Point defects in crystals that contain lanthanum and their defect formation energy and density of states near the Fermi level

The table that follows gathers 10 point defects in crystals that contain lanthanum together with their defect formation energy and density of states near the Fermi level. The values are not measured but calculated, with PBEsol as implemented in VASP 6.6.1.

```
crystal     crystal structure                                                defect  defect formation energy (eV)  DOS within 0.4 eV of the Fermi level (states/eV per atom)
La2Sb                  I4/mmm                          Sb vacancy, cell of 29 atoms                          4.26                                                      1.246
LaH2                 fluorite                      H interstitial, cell of 49 atoms                         -0.62                                                      0.290
La4Cu3Bi8               P-4m2            Cu vacancy (site 1 of 3), cell of 29 atoms                          0.00                                                      0.453
LaPt2Si2               I4/mmm                     La interstitial, cell of 26 atoms                          4.49                                                      0.359
LaAgSb2                P4/nmm                          La vacancy, cell of 31 atoms                          4.85                                                      0.440
LaYZn5Pd5                P3m1  Pd vacancy (next to 6 Pd and 2 Zn), cell of 35 atoms                          1.82                                                      0.435
LaCu2Ge2               I4/mmm                          La vacancy, cell of 24 atoms                          4.70                                                      0.346
LaHg2                  P6/mmm                   Hg-on-La antisite, cell of 36 atoms                         -0.12                                                      0.677
LaIrSi3                  I4mm                     La interstitial, cell of 26 atoms                          5.98                                                      0.362
La2ZnPd2Sn                 Pc                   La-on-Zn antisite, cell of 24 atoms                          0.63                                                      0.687
```

Between defect formation energy and density of states near the Fermi level the table shows no evident connection. The highest density of states near the Fermi level in the table belongs to the Sb vacancy in La2Sb and the lowest to the H interstitial in LaH2.

I treat all defects as neutral, and I give their energies for atoms exchanged with the pure elements.